# Calculated densities of states at the Fermi level for crystals that contain indium

I ran LDA calculations in GPAW for 7 crystals that contain indium, and the table collects the resulting densities of states at the Fermi level. The geometries were relaxed beforehand, using PBE. Unlike the other values, the mean atomic mass comes straight from the chemical formula.

| crystal | DOS at the Fermi level (states/eV per atom) | mean atomic mass (u) |
|---|---|---|
| AlInCu2Pt2 (P-6m2) | 0.298 | 110 |
| GaInNi2Cu2 (P-6m2) | 0.496 | 72 |
| GaInCo2Cu2 (P-6m2) | 0.708 | 72 |
| AlInCu2Au2 (P-6m2) | 0.202 | 110 |
| AlInCo2Cu2 (P-6m2) | 0.649 | 64 |
| LaInPtSi2 (Pmm2) | 0.382 | 101 |
| GaInCu2Pd2 (P-6m2) | 0.377 | 87 |

Crystals with a higher density of states at the Fermi level mostly turn out to have a lower mean atomic mass. The tendency does not hold for GaInCo2Cu2 compared with AlInCo2Cu2. Although the density of states at the Fermi level of GaInCo2Cu2 is higher (0.708 states/eV per atom against 0.649 states/eV per atom), its mean atomic mass, 72 u, is higher than the 64 u of AlInCo2Cu2. GaInCo2Cu2 has the highest density of states at the Fermi level here (0.708 states/eV per atom), while AlInCu2Au2 sits at the other end with 0.202 states/eV per atom.